The table we put together listed the maximum gap near the Fermi level and defect formation energy of 13 hydrogen interstitials in crystals that contain nitrogen, all calculated with PBEsol in VASP 6.6.1.

| crystal | crystal structure | defect | max. gap near the Fermi level (eV) | defect formation energy (eV) |
|---|---|---|---|---|
| AlGa2N3 | P6_3mc | H interstitial, cell of 49 atoms | 2.3 | 3.0 |
| HfGe5N8 | I-4 | H interstitial, cell of 29 atoms | 1.1 | 0.9 |
| InAlN2 | Cm | H interstitial, +1% biaxial strain in the (10-10) plane, cell of 33 atoms | 0.9 | 1.3 |
| ScInN2 | R-3m | H interstitial, −2% biaxial strain in the (0001) plane, cell of 29 atoms | 1.7 | 2.0 |
| GaAlN2 | Cm | H interstitial, −1% biaxial strain in the (11-20) plane, cell of 33 atoms | 2.2 | 3.2 |
| Al3InN4 | Cm | H interstitial, cell of 33 atoms | 2.1 | 2.2 |
| Si2GeN4 | Imma | H interstitial, cell of 29 atoms | 1.8 | 2.5 |
| LiMgN | Pnma | H interstitial, cell of 25 atoms | 2.0 | 1.7 |
| Ga3AlN4 | Cm | H interstitial, cell of 33 atoms | 2.3 | 2.9 |
| ScGaIn2N4 | P3m1 | H interstitial, cell of 33 atoms | 0.8 | 1.1 |
| Sc2AlIn2N5 | R3m | H interstitial, cell of 41 atoms | 1.8 | 1.9 |
| ScAl2GaN4 | Pm | H interstitial, +3% biaxial strain in the (010) plane, cell of 33 atoms | 2.3 | 1.6 |
| YSc3InN5 | R3m | H interstitial, cell of 31 atoms | 0.4 | 0.6 |

When we split the table, the 6 crystals that contain indium averaged a maximum gap near the Fermi level of 1.3 eV and the rest one of 2.0 eV. As a tendency rather than a strict rule, the crystals with the higher defect formation energies also had the larger maximum gaps near the Fermi level. The H interstitial in Si2GeN4 and the H interstitial in ScAl2GaN4 were among the cases that broke the trend. With 2.5 eV, the H interstitial in Si2GeN4 had a defect formation energy that was higher than the 1.6 eV of the H interstitial in ScAl2GaN4, and still its maximum gap near the Fermi level of 1.8 eV was smaller than the 2.3 eV of the H interstitial in ScAl2GaN4. For the defects, we used neutral charge states and energies relative to the pure elements, with which atoms were exchanged.